The minimum direct gaps of crystals of space group Amm2 that contain oxygen as calculated

The minimum direct gaps shown in the table for 11 crystals of space group Amm2 that contain oxygen are not measured but computed, using GLLB-SC as implemented in GPAW. The structures used here were not relaxed with the same method but had been relaxed beforehand with PBEsol. The column for mean atomic mass stands apart from the rest, because it is determined by the formula rather than obtained from the calculations.

| crystal | mean atomic mass (u) | minimum direct gap (eV) |
|---|---|---|
| K2TaVO6 | 40.6 | 3.9 |
| BaSrZr2O6 | 50.3 | 6.5 |
| KNaTa2O6 | 52.0 | 4.7 |
| Hf3TiO8 | 59.3 | 5.0 |
| PbTiO3 | 60.6 | 3.7 |
| ZrHf3O8 | 62.9 | 7.7 |
| BaZr3Pb2O9 | 64.6 | 5.8 |
| ScNbPb2O6 | 64.8 | 4.3 |
| ZrTiPb2O6 | 64.9 | 4.5 |
| Hf3SnO8 | 65.2 | 5.6 |
| TaPb2AsO6 | 76.6 | 2.5 |

ZrHf3O8 stands out with a minimum direct gap of 7.7 eV, the largest in the table, while the minimum direct gap of TaPb2AsO6, at 2.5 eV, is the smallest. Knowing the minimum direct gap of a crystal in this table tells us little about its mean atomic mass, since the two are not related in any evident way.